The following table contains the transverse speed of sound, density, mean nearest-neighbour distance and shear modulus of 17 crystals of space group C2/m. None of the values are measured. They were obtained from calculations with SevenNet-l3i5 in SevenNet 0.13.0.

| crystal | transverse speed of sound (km/s) | density (g/cm³) | mean nearest-neighbour distance (Å) | shear modulus (GPa) |
|---|---|---|---|---|
| Ge2OF5 | 2.65 | 4.4 | 1.859 | 31.2 |
| CuIr | 1.52 | 15.0 | 2.480 | 34.5 |
| TaReSi2Pb2 | 1.79 | 12.7 | 2.780 | 40.8 |
| Sr2PtSeO6 | 2.00 | 5.9 | 1.994 | 23.7 |
| LiCuO2 | 2.92 | 4.4 | 1.923 | 37.2 |
| RbSrFe4As4 | 2.05 | 6.0 | 2.518 | 25.0 |
| Co2NiSn2S2 | 2.03 | 7.1 | 2.316 | 29.2 |
| Hf7NbN8 | 2.90 | 13.0 | 2.230 | 109.0 |
| Sc2AlGaInN5 | 3.88 | 5.7 | 2.174 | 85.1 |
| Zn2Al2GaInO8 | 3.78 | 5.4 | 1.973 | 77.5 |
| AgPt2Ir | 1.62 | 18.0 | 2.732 | 47.3 |
| Hf5S2N5 | 2.68 | 9.8 | 2.239 | 70.3 |
| Ag3Au5Sn8 | 1.20 | 9.8 | 2.871 | 14.1 |
| Y6AlN7 | 4.13 | 5.5 | 2.319 | 94.4 |
| AlIn3Cu4O8 | 2.64 | 5.9 | 1.920 | 41.3 |
| Ni2PdPt | 2.22 | 12.9 | 2.619 | 63.3 |
| HfTiNb2C4 | 4.48 | 8.4 | 2.222 | 168.1 |

The transverse speed of sound ranges from 1.20 km/s for Ag3Au5Sn8 to 4.48 km/s for HfTiNb2C4. A higher transverse speed of sound usually goes together with a higher shear modulus in this table. Not every pair follows this rule. With 2.65 km/s against 1.62 km/s, Ge2OF5 has a higher transverse speed of sound than AgPt2Ir, but its shear modulus is lower: 31.2 GPa compared with 47.3 GPa. Averaged over the 4 crystals that contain aluminium, the transverse speed of sound is 3.61 km/s. For the remaining crystals the mean is 2.31 km/s. Little separates LiCuO2 and Hf7NbN8 in transverse speed of sound (2.92 km/s and 2.90 km/s), but their shear modulus clearly differs, at 37.2 GPa and 109.0 GPa respectively. It should be kept in mind that such calculations do not establish whether each of these crystals can be synthesized. Some are known only as theoretical structures.